Calculated values of shear modulus and mean nearest-neighbour distance are given for 11 crystals that contain gold. All calculations were carried out in GPAW at the LDA level.

<table>
<tr><th>crystal</th><th>structure</th><th>shear modulus (GPa)</th><th>mean nearest-neighbour distance (Å)</th></tr>
<tr><td>AlAuO2</td><td>R-3m</td><td>79.0</td><td>1.957</td></tr>
<tr><td>Ag3Au</td><td>Cu3Au type</td><td>38.0</td><td>2.839</td></tr>
<tr><td>Au3Rh</td><td>Cu3Au type</td><td>33.1</td><td>2.828</td></tr>
<tr><td>Au3N</td><td>ReO3 type</td><td>26.4</td><td>2.116</td></tr>
<tr><td>Li2AuPd</td><td>Heusler</td><td>26.2</td><td>2.559</td></tr>
<tr><td>CdAu3</td><td>Cu3Au type</td><td>24.9</td><td>2.895</td></tr>
<tr><td>Li2InAu</td><td>F-43m</td><td>24.0</td><td>2.753</td></tr>
<tr><td>CdAu</td><td>CsCl type</td><td>17.2</td><td>2.843</td></tr>
<tr><td>Li2AgAu</td><td>Heusler</td><td>16.8</td><td>2.633</td></tr>
<tr><td>Li3Au</td><td>Fm-3m</td><td>11.2</td><td>2.656</td></tr>
<tr><td>KAuCl4</td><td>I4/mcm</td><td>2.9</td><td>2.417</td></tr>
</table>

Among the listed crystals, the mean nearest-neighbour distance of CdAu3 is largest and that of AlAuO2 is smallest, with 2.895 Å and 1.957 Å respectively. The shear modulus and the mean nearest-neighbour distance appear to be unrelated for the crystals listed here. A similar shear modulus does not imply a similar mean nearest-neighbour distance, as seen for Au3N (26.4 GPa, 2.116 Å) and Li2AuPd (26.2 GPa, 2.559 Å).